Using rev-vdW-DF2 as implemented in VASP 6.6.1, the mean nearest-neighbour distance and density were computed for 19 crystals of space group P-6m2. The table summarizes these values. Unlike the other columns, the mean atomic mass is not calculated but is fixed by the chemical formula.

| crystal | mean nearest-neighbour distance (Å) | mean atomic mass (u) | density (g/cm³) |
|---|---|---|---|
| WMo6C7 | 2.193 | 60.26 | 9.682 |
| Re3MoTe8 | 2.710 | 139.61 | 9.007 |
| NbW3Te8 | 2.754 | 138.77 | 8.946 |
| WMoSb2I2 | 2.803 | 129.52 | 8.828 |
| WMoTe2Se2 | 2.643 | 115.49 | 8.390 |
| BeHg2SiC2 | 2.170 | 77.05 | 8.003 |
| ReW3S8 | 2.414 | 82.85 | 7.696 |
| HfReSe2S2 | 2.540 | 97.79 | 7.684 |
| TaMo3Se8 | 2.556 | 91.71 | 7.292 |
| ZrReSe2S2 | 2.551 | 83.25 | 6.498 |
| TiReSe2S2 | 2.479 | 76.02 | 6.369 |
| TiMoSe4 | 2.553 | 76.62 | 6.023 |
| B2SbN3 | 1.755 | 30.90 | 4.936 |
| Zr2SeS3 | 2.606 | 59.60 | 4.308 |
| Ga2PBr | 2.537 | 62.58 | 3.478 |
| InB5P3N3 | 1.812 | 25.32 | 2.977 |
| MgInH2N | 2.182 | 31.03 | 2.729 |
| Al2PBr | 2.420 | 41.21 | 2.674 |
| AlBP2 | 2.104 | 24.93 | 2.027 |

Among the crystals in the table, WMoSb2I2 has the largest mean nearest-neighbour distance, at 2.803 Å, and B2SbN3 the smallest, at 1.755 Å. A larger mean nearest-neighbour distance usually goes together with a higher mean atomic mass in this table.

Not every pair follows this rule. With 2.606 Å against 2.414 Å, Zr2SeS3 has a larger mean nearest-neighbour distance than ReW3S8, but its mean atomic mass is lower: 59.60 u compared with 82.85 u. No simple trend appears in the series TiReSe2S2 2.479 Å, ZrReSe2S2 2.551 Å, HfReSe2S2 2.540 Å. A single element moves down its group, yet the mean nearest-neighbour distance goes up at some steps and down at others.